## Results for films with (100) faces: mean nearest-neighbour distance, density of states near the Fermi level and maximum atomic spin moment

This table lists the mean nearest-neighbour distance, density of states near the Fermi level and maximum atomic spin moment of 10 films with (100) faces. All values were calculated with PBEsol in Quantum ESPRESSO.

```
crystal        crystal structure                    film  mean nearest-neighbour distance (Å)  DOS within 0.2 eV of the Fermi level (states/eV per atom)  max. spin moment of an atom (μB)
MnCoSi(100)                 Pnma                  11.2 Å                                 2.29                                                        0.6                              3.27
SrFe2O3(100)                Cmmm                   5.8 Å                                 2.00                                                        0.6                              3.02
MnCoB2(100)               Pmn2_1                   4.5 Å                                 1.94                                                        0.5                              2.41
Mn2AlB2(100)                Cmmm                  10.1 Å                                 1.99                                                        0.6                              2.36
FeCoB2(100)               Pmn2_1                   6.0 Å                                 1.92                                                        0.6                              1.78
VO2(100)                       –  11 Å, O at the surface                                 1.84                                                        0.5                              0.92
Ni5Pt(100)                  C2/m                  18.4 Å                                 2.46                                                        1.7                              0.82
MoO2(100)               P4_2/mnm                  11.5 Å                                 1.94                                                        0.7                              0.70
InNi3Pd(100)                   –  7 Å, In at the surface                                 2.52                                                        1.4                              0.61
CaCoNiP2(100)              I-4m2                   3.8 Å                                 2.26                                                        0.7                              0.00
```

The mean nearest-neighbour distance spans a range from 1.84 Å for VO2(100) to 2.52 Å for InNi3Pd(100). In most cases a higher density of states near the Fermi level goes with a larger mean nearest-neighbour distance. Take MoO2(100) and MnCoSi(100). The density of states near the Fermi level of MoO2(100) is higher, 0.7 states/eV per atom against 0.6 states/eV per atom. But its mean nearest-neighbour distance is smaller, 1.94 Å against 2.29 Å.